Table of mean nearest-neighbour distance and density for crystals of space group P3m1

The table lists mean nearest-neighbour distance and density for 18 crystals of space group P3m1, calculated with GFN1-xTB in tblite 0.8.0. The mean atomic mass is not calculated but follows from the formula.

```
crystal      mean nearest-neighbour distance (Å)  mean atomic mass (u)  density (g/cm³)
B5SbN6                                      1.61                    22             4.86
B3AsN2                                      1.65                    23             4.48
Si6Ge3Pb2C5                                 2.09                    54             5.35
ZnIn6SnN8                                   2.16                    62             6.32
Al6As5N                                     2.30                    46             3.80
Ga5InAs5N                                   2.39                    71             5.33
Si5Sn                                       2.43                    43             3.07
AlGa3In4P8                                  2.45                    59             4.09
W4Se3S5                                     2.45                    94             8.88
Si4Ge3Sn                                    2.46                    56             3.89
W2Mo2Se3S5                                  2.47                    80             7.33
TaMo3Se2S6                                  2.48                    68             6.28
SiGe5                                       2.49                    65             4.52
W2Mo2Se5S3                                  2.49                    88             7.89
AlGaIn2As4                                  2.50                    78             5.26
W3MoSe6S2                                   2.50                    99             8.87
W2Mo2Se7S                                   2.53                    95             8.32
Ag2BrCl                                     2.66                    83             4.64
```

The mean nearest-neighbour distance ranges from 1.61 Å for B5SbN6 to 2.66 Å for Ag2BrCl. In most cases a crystal with a larger mean nearest-neighbour distance also has a higher mean atomic mass.

The trend does not hold for SiGe5 and W4Se3S5. SiGe5 has the larger mean nearest-neighbour distance, 2.49 Å against 2.45 Å, but its mean atomic mass is lower, 65 u against 94 u. Likewise, Si4Ge3Sn has a larger mean nearest-neighbour distance than Ga5InAs5N (2.46 Å against 2.39 Å), and its mean atomic mass (56 u) is nonetheless lower than that of Ga5InAs5N (71 u). The mean nearest-neighbour distance hardly separates TaMo3Se2S6 (2.48 Å) from W3MoSe6S2 (2.50 Å), while the mean atomic mass does, at 68 u and 99 u.